# Point defects in crystals that contain silicon: substitution energy, maximum atomic spin moment and gap between filled and empty levels

The table below lists the substitution energy, maximum atomic spin moment and gap between filled and empty levels of 9 point defects in crystals that contain silicon. I calculate all values with PBEsol in Quantum ESPRESSO.

```
crystal     crystal structure                      defect  substitution energy (eV)  max. spin moment of an atom (μB)  gap between filled and empty levels (eV)
SiGeO4                   Cmmm   N-doped, cell of 24 atoms                      4.33                              0.54                                      0.46
SiO2                       P1   N-doped, cell of 24 atoms                      5.26                              0.52                                      1.07
ZrHfSiGeO8                I-4  Nb-doped, cell of 48 atoms                      3.54                              0.50                                      0.82
NbSi2BiO8               I-4m2   P-doped, cell of 36 atoms                      6.47                              0.24                                      0.05
Si2SnO6                    C2  Ga-doped, cell of 36 atoms                      1.21                              0.12                                      0.00
SiGeSnN4                   Cc  Ga-doped, cell of 28 atoms                     -0.54                              0.11                                      0.00
Zn2SiO4                 I-42d  Ga-doped, cell of 28 atoms                      5.36                              0.11                                      0.00
Si3Ge3N8                   R3   O-doped, cell of 28 atoms                      0.49                              0.10                                      0.00
Ge2SiN4                 I-42d  Al-doped, cell of 28 atoms                     -1.23                              0.06                                      0.00
```

- Al-doped Ge2SiN4 has the smallest maximum atomic spin moment, 0.06 μB, and N-doped SiGeO4 the largest, 0.54 μB.
- Crystals with a larger gap between filled and empty levels mostly have a larger maximum atomic spin moment as well, though not without exception.
- Against this tendency, N-doped SiO2 has a larger gap between filled and empty levels than N-doped SiGeO4 (1.07 eV against 0.46 eV) and yet a smaller maximum atomic spin moment (0.52 μB against 0.54 μB).
- The mean maximum atomic spin moment is 0.34 μB among the crystals that contain oxygen (there are 6) and 0.09 μB among the others.

The defects are neutral, and their energies refer to atoms exchanged with the pure elements.